This table records the formation energy and bulk modulus calculated for 9 crystals of space group P2_1/m. UPET was used with PET-OMat-S throughout.

```
crystal,formation energy (eV/atom),bulk modulus (GPa)
BaNiPdAs2,-0.68,50.68
Al3CoNi2,-0.63,160.99
PdPt2Si,-0.42,149.30
Ni6MoSn,-0.13,189.56
TaNbC,-0.57,220.88
CuAg2Sn,0.02,83.08
CoNiB2,-0.30,273.76
PdPtGe2,-0.47,131.86
HfTiB2,-0.75,185.09
```

No clear relation between the bulk modulus and the formation energy was seen in this table.